For this exercise, the formation energy and density of 9 crystals of four elements were calculated with LDA, using the unnamed plane-wave code, and collected in the table below. Calculations with LDA usually underestimate volumes slightly, which leads to densities that are slightly too high.

| crystal | structure | formation energy (eV/atom) | density (g/cm³) |
|---|---|---|---|
| Hf2Sn2Pb3C3 | R3m | 0.9669 | 10.23 |
| V3Co2NiSi3 | P3m1 | -0.3689 | 5.96 |
| ZnAl2SiO6 | I4/m | -2.2807 | 4.15 |
| MgSnTeS | R3m | -0.7332 | 5.23 |
| RuWCN | Pmn2_1 | -0.0772 | 13.02 |
| CsTiTeSe | Pmm2 | -0.7464 | 4.29 |
| PdPt3Te5Se3 | R3 | -0.2876 | 10.03 |
| Al3InP2N2 | R3m | -0.5836 | 3.78 |
| In2CdSiO6 | P-6m2 | -1.8048 | 6.33 |

As a rule, though not without exceptions, the crystals with the higher formation energy were also those with the higher density. For Al3InP2N2 compared with In2CdSiO6, the tendency was reversed. The formation energy was -0.5836 eV/atom against -1.8048 eV/atom, while the density was 3.78 g/cm³ against 6.33 g/cm³, so Al3InP2N2 had the higher formation energy and still the lower density.

The formation energy was highest for Hf2Sn2Pb3C3 and lowest for ZnAl2SiO6, with values of 0.9669 eV/atom and -2.2807 eV/atom. Taking only the 3 crystals that contain silicon, we obtained a mean formation energy of -1.4848 eV/atom, compared with -0.2435 eV/atom for all others.